The table lists the mean nearest-neighbour distance and maximum zone-centre phonon frequency without LO shift of 12 crystals of the CsCl type, calculated with PET-OMat-S in UPET.

```
crystal,mean nearest-neighbour distance (Å),"max. phonon at Γ, no LO shift (cm⁻¹)"
CsI,4.05,45.49
CsCl,3.64,73.89
ZrPb,3.15,134.10
DyZn,3.09,123.72
ZrIn,3.08,163.87
ZrTi,2.96,197.41
MgMn,2.80,267.95
AlAg,2.79,186.91
CdCu,2.77,154.39
TiRh,2.69,188.43
VCu,2.57,205.72
ZnFe,2.54,251.03
```

In general, where the mean nearest-neighbour distance is larger, the maximum zone-centre phonon frequency without LO shift is lower. Compare ZrTi and CdCu. The mean nearest-neighbour distance of ZrTi is larger, 2.96 Å against 2.77 Å, yet its maximum zone-centre phonon frequency without LO shift of 197.41 cm⁻¹ is higher than the 154.39 cm⁻¹ of CdCu. MgMn and CdCu share almost the same mean nearest-neighbour distance (2.80 Å, 2.77 Å) and still differ clearly in maximum zone-centre phonon frequency without LO shift (267.95 cm⁻¹, 154.39 cm⁻¹).